**Defect formation energy and maximum gap near the Fermi level of point defects in crystals that contain nitrogen, a worked exercise**

We begin with a table of 17 point defects in crystals that contain nitrogen, giving the defect formation energy and maximum gap near the Fermi level of each as calculated with r2SCAN in the program VASP.

<table>
<tr><th>crystal</th><th>crystal structure</th><th>defect</th><th>defect formation energy (eV)</th><th>max. gap near the Fermi level (eV)</th></tr>
<tr><td>Y2ScInN4</td><td>I-4m2</td><td>N vacancy (next to 2 In, 1 Sc and 3 Y), cell of 31 atoms</td><td>2.69</td><td>0.212</td></tr>
<tr><td>Ba2ZnAsN</td><td>P2_1/m</td><td>N interstitial, cell of 31 atoms</td><td>0.64</td><td>0.631</td></tr>
<tr><td>Si3Ge3N8</td><td>Imm2</td><td>N vacancy (site 2 of 4), cell of 27 atoms</td><td>3.61</td><td>1.501</td></tr>
<tr><td>SiGe3Sn2N8</td><td>R3m</td><td>Sn-on-Ge antisite, cell of 28 atoms</td><td>0.81</td><td>1.876</td></tr>
<tr><td>SiGe5N8</td><td>I-4</td><td>N interstitial, cell of 29 atoms</td><td>4.15</td><td>0.865</td></tr>
<tr><td>Ta3NbN4O4</td><td>Cm</td><td>N vacancy (next to 2 Ta), cell of 35 atoms</td><td>3.93</td><td>1.421</td></tr>
<tr><td>ScAlN2</td><td>P4/mmm</td><td>N vacancy (next to 4 Al and 2 Sc), cell of 31 atoms</td><td>3.78</td><td>0.733</td></tr>
<tr><td>Sr6BiSbN2</td><td>Fm-3m</td><td>N vacancy, cell of 29 atoms</td><td>3.07</td><td>0.468</td></tr>
<tr><td>Al2GaN3</td><td>C222</td><td>H interstitial, cell of 25 atoms</td><td>3.68</td><td>3.434</td></tr>
<tr><td>MgSiN2</td><td>I-42d</td><td>Si-on-N antisite, cell of 32 atoms</td><td>8.35</td><td>0.709</td></tr>
<tr><td>YSc3Al2N6</td><td>P3m1</td><td>N vacancy (site 5 of 6), cell of 47 atoms</td><td>4.22</td><td>0.285</td></tr>
<tr><td>Ga3In2N5</td><td>R3m</td><td>N interstitial, cell of 31 atoms</td><td>3.60</td><td>0.383</td></tr>
<tr><td>Si3Sn3N8</td><td>C2</td><td>Sn vacancy (site 2 of 2), cell of 27 atoms</td><td>7.38</td><td>0.509</td></tr>
<tr><td>Ca2BrN</td><td>R-3m</td><td>Ca vacancy, cell of 27 atoms</td><td>5.03</td><td>2.156</td></tr>
<tr><td>ScAlInN3</td><td>P3m1</td><td>N interstitial, cell of 49 atoms</td><td>2.72</td><td>0.824</td></tr>
<tr><td>AlIn2N3</td><td>Cm</td><td>N vacancy (site 3 of 6), cell of 23 atoms</td><td>3.44</td><td>1.369</td></tr>
<tr><td>B2PN</td><td>R3m</td><td>B-on-P antisite, cell of 52 atoms</td><td>0.82</td><td>0.206</td></tr>
</table>

The defect formation energy is highest for the Si-on-N antisite in MgSiN2 (8.35 eV) and lowest for the N interstitial in Ba2ZnAsN (0.64 eV). The defect formation energy does not follow the maximum gap near the Fermi level in any obvious way here.